Films with (110) faces: calculated surface energy and density of states near the Fermi level

The following values of surface energy and density of states near the Fermi level for 11 films with (110) faces are calculated, not measured. The calculations used PBEsol as implemented in VASP 6.6.1.

```
crystal         crystal structure    film  surface energy (J/m²)  DOS within 0.2 eV of the Fermi level (states/eV per atom)
LiAl(110)                   Fd-3m  11.2 Å                    0.8                                                      0.238
ScBi(110)               rock salt  12.6 Å                    1.0                                                      0.336
Al2CuAg(110)                 Pmmm  10.2 Å                    1.1                                                      0.371
TaReTe2S2(110)               Imm2  15.3 Å                    0.6                                                      0.460
Li2InNi(110)                F-43m  10.8 Å                    1.0                                                      0.473
LaIrP(110)                 I4_1md   5.8 Å                    1.2                                                      0.481
BaZnPdSb2(110)             P4/nmm   7.1 Å                    0.7                                                      0.497
Al4CuW(110)                  Cmme   4.5 Å                    1.5                                                      0.592
FeNi3B2(110)                 Fmm2   5.4 Å                    2.8                                                      0.897
Fe3CoNiPt(110)               P4mm   7.5 Å                    2.5                                                      0.957
Ti2AlGa(110)                 Pmmm   6.9 Å                    1.8                                                      1.156
```

- The density of states near the Fermi level ranges from 0.238 states/eV per atom for LiAl(110) to 1.156 states/eV per atom for Ti2AlGa(110).
- As a rule, though not always, a higher surface energy comes with a higher density of states near the Fermi level.
- Compare Al2CuAg(110) and BaZnPdSb2(110): the surface energy is higher for Al2CuAg(110) (1.1 J/m² as opposed to 0.7 J/m²), yet the density of states near the Fermi level of Al2CuAg(110) is lower, at 0.371 states/eV per atom against 0.497 states/eV per atom.
- Splitting the table, the 3 crystals that contain nickel give a mean density of states near the Fermi level of 0.776 states/eV per atom, while the others give 0.516 states/eV per atom.